The effective electron mass and band gap of 8 crystals that contain strontium appear in the table that follows. They come from calculations with WC, carried out in FLEUR. It should be borne in mind that the atomic positions and cell shapes come from a prior relaxation with PBEsol. Unlike the other columns, the mean atomic mass needs no calculation beyond the formula itself.

| crystal | electron mass (mₑ) | mean atomic mass (u) | band gap (eV) |
|---|---|---|---|
| Sr2PdTeO6 (I4/m) | 1.48 | 50.5 | 0.94 |
| SrPbSe2 (R-3m) | 0.20 | 113.2 | 1.36 |
| Sr2VGaO6 (Fm-3m) | 1.52 | 39.2 | 1.45 |
| SrZrAl2O6 (P4/mmm) | 0.60 | 32.9 | 1.74 |
| Sr2BiSbO6 (C2/m) | 0.44 | 60.2 | 2.02 |
| Sr2RuH6 (Fm-3m) | 0.70 | 31.4 | 2.14 |
| SrHfAl2O6 (P4/mmm) | 0.55 | 41.6 | 2.16 |
| Sr2ZrHfO6 (I4/m) | 0.66 | 54.1 | 3.88 |

Looking down the band gap column, the values run from 0.94 eV for Sr2PdTeO6 up to 3.88 eV for Sr2ZrHfO6. In this table there is no clear relation between the mean atomic mass and the band gap.